**Crystals that contain molybdenum compared by density, mean nearest-neighbour distance and formation energy**

Below are 15 crystals that contain molybdenum. For each, density, mean nearest-neighbour distance and formation energy were computed with RPBE in the unnamed plane-wave code.

```
crystal,structure,density (g/cm³),mean nearest-neighbour distance (Å),formation energy (eV/atom)
CuPt2Mo2,I4mm,14.25,2.7331,-0.1632
NbW2Mo,Pmmm,13.86,2.7808,-0.0751
HfMoN2,P-6m2,11.32,2.2142,-0.5960
CuRh2Mo2,I4mm,10.53,2.7054,-0.0518
CuAg2Mo2,I4mm,9.79,2.7110,0.4183
CoMo,P4/mmm,9.43,2.5604,0.1325
CoMo,R-3m,9.42,2.6734,0.2729
CoMo,CsCl type,9.31,2.6183,0.2547
ZrMoN2,P-6m2,7.98,2.2089,-0.6534
TiMoN2,P-6m2,7.16,2.1572,-0.7322
Al2CuMo2,I4mm,6.88,2.6913,-0.0321
Ba2CoMoO6,Fm-3m,6.33,2.1649,-2.0263
Ba2FeMoO6,Fm-3m,6.27,2.1740,-2.1114
Ba2ZnMoO6,Fm-3m,6.25,2.1681,-2.1557
Ba2MnMoO6,I4/mmm,6.00,2.1766,-2.1985
```

Where the mean nearest-neighbour distance is larger, the density is mostly higher too. Exceptions exist. Take Al2CuMo2: its mean nearest-neighbour distance, 2.6913 Å, is larger than that of HfMoN2, 2.2142 Å. Yet its density, 6.88 g/cm³, is lower than that of HfMoN2, 11.32 g/cm³. CuPt2Mo2 and CuAg2Mo2 have nearly the same mean nearest-neighbour distance, 2.7331 Å and 2.7110 Å. Their density differs clearly, 14.25 g/cm³ against 9.79 g/cm³. At the top for mean nearest-neighbour distance stands NbW2Mo, with 2.7808 Å. At the bottom stands TiMoN2, with 2.1572 Å. Down one group of the periodic table: TiMoN2 2.1572 Å, ZrMoN2 2.2089 Å, HfMoN2 2.2142 Å. The mean nearest-neighbour distance rises at each step.